# Band gaps of crystals that contain bismuth

For 8 crystals that contain bismuth, the table reports band gaps as obtained from calculations with PBE0. These calculations were carried out in PySCF 2.15.1. The atomic positions and cell shapes had been optimised with PBE in advance. The mean atomic mass is included for reference. It is obtained from the formula rather than computed.

```
crystal   structure  mean atomic mass (u)  band gap (eV)
AlInBi2       P-4m2                139.94          0.000
AgBiSe2        R-3m                118.70          1.103
BaLiBi        P-6m2                117.75          1.461
AgBiS2         R-3m                 95.24          1.528
Al4BiSb3      P-4m2                 85.27          2.166
K3Bi       P6_3/mmc                 81.57          1.078
CuBiO2         P3m1                 76.13          2.824
Li3Bi      P6_3/mmc                 57.45          1.541
```

Of the crystals listed, CuBiO2 has the largest band gap, at 2.824 eV. The smallest band gap belongs to AlInBi2, at 0.000 eV. In most cases, a higher mean atomic mass goes with a smaller band gap. One exception concerns BaLiBi and K3Bi. Of the two, BaLiBi has the higher mean atomic mass, at 117.75 u compared with 81.57 u. Its band gap of 1.461 eV is nevertheless larger than the 1.078 eV found for K3Bi.